In this exercise we work with 7 crystals of the CsCl type, whose maximum atomic spin moment and Fermi velocity were computed at the PBE level in FLEUR MaX-R8.1. Structural relaxation was not part of these runs: it had been done before with LDA.

| crystal | max. spin moment of an atom (μB) | mean Fermi velocity (×10⁵ m/s) |
|---|---|---|
| MnFe | 1.584 | 3.2 |
| MnAl | 1.811 | 2.8 |
| FeNi | 2.658 | 2.7 |
| FePt | 2.901 | 3.4 |
| FePd | 2.982 | 3.0 |
| MnRh | 3.341 | 4.4 |
| BaGd | 7.102 | 1.9 |

At the top of the range stands MnRh, with a Fermi velocity of 4.4 ×10⁵ m/s. At the bottom stands BaGd, with 1.9 ×10⁵ m/s. For this set, knowing maximum atomic spin moment tells us little about Fermi velocity. Among the crystals, 3 contain manganese. Their mean Fermi velocity is 3.5 ×10⁵ m/s, while that of the others is 2.8 ×10⁵ m/s. Along FeNi 2.7 ×10⁵ m/s, FePd 3.0 ×10⁵ m/s, FePt 3.4 ×10⁵ m/s, where one element moves down its group, the Fermi velocity goes up with each step.